### Survey of crystals of space group Fm-3m with respect to maximum atomic spin moments

Calculations with PBEsol in VASP were carried out for 10 crystals of space group Fm-3m. The table gives the resulting maximum atomic spin moments. The column for mean atomic mass is computed from the formula of each crystal and is independent of the method used.

```
crystal    mean atomic mass (u)  max. spin moment of an atom (μB)
Na2MnAgF6                 32.28                             3.766
Ba2TiMnO6                 47.35                             2.586
Cs2CrF6                   47.98                             1.892
MnFe3                     55.62                             2.096
FeCo3                     58.16                             2.572
AlFeBi2O6                 59.68                             0.892
Ni7Pd                     64.66                             0.707
NiWPb2O6                  75.29                             1.586
Ni7Pt                     75.74                             0.753
Na2OsBr6                  79.51                             1.374
```

A larger maximum atomic spin moment mostly goes together with a lower mean atomic mass in this table. Not every pair follows the trend, however. Na2OsBr6 has a larger maximum atomic spin moment than Ni7Pd, with 1.374 μB compared with 0.707 μB, but its mean atomic mass of 79.51 u is higher than the 64.66 u of Ni7Pd. The tendency likewise fails for FeCo3 relative to Cs2CrF6. With values of 2.572 μB and 1.892 μB, the maximum atomic spin moment of FeCo3 is larger, whereas its mean atomic mass (58.16 u) is higher than that of Cs2CrF6 (47.98 u). The 3 crystals that contain manganese have a mean maximum atomic spin moment of 2.816 μB, compared with 1.397 μB for the remaining ones. Of the crystals in the table, Na2MnAgF6 has the largest maximum atomic spin moment at 3.766 μB, and Ni7Pd the smallest at 0.707 μB.